## Crystals of space group R3 that contain sulfur: formation energy and lattice parameter a

This table covers 10 crystals of space group R3 that contain sulfur. Its columns give the formation energy and lattice parameter a, computed with SevenNet-l3i5 using SevenNet 0.13.0. Keep in mind that the mean atomic mass is not computed. It is fixed by the formula.

| crystal | formation energy (eV/atom) | a (Å) | mean atomic mass (u) |
|---|---|---|---|
| AlGa2InS6 | −0.6056 | 6.3001 | 47 |
| Al2Cu3S6 | −0.5633 | 6.3801 | 40 |
| AlGaIn2S6 | −0.6281 | 6.3842 | 52 |
| Al3GaIn4S12 | −0.6762 | 6.3994 | 50 |
| Sc2GaInS6 | −1.1683 | 6.4606 | 47 |
| Zn3Al2S6 | −0.9275 | 6.6289 | 40 |
| MgTiSb2S6 | −0.7609 | 6.6302 | 51 |
| Mg3Al2S6 | −1.2484 | 6.9200 | 29 |
| Mg5ZnS6 | −1.3181 | 6.9550 | 32 |
| Mg6Se5S | −1.2765 | 7.3122 | 48 |

Put the formation energy next to the lattice parameter a. Where the formation energy is higher, the lattice parameter a is mostly smaller. Not every pair follows this. For MgTiSb2S6, the formation energy is −0.7609 eV/atom, above the −1.1683 eV/atom of Sc2GaInS6. But the lattice parameter a of MgTiSb2S6 is 6.6302 Å, which is larger than the 6.4606 Å of Sc2GaInS6.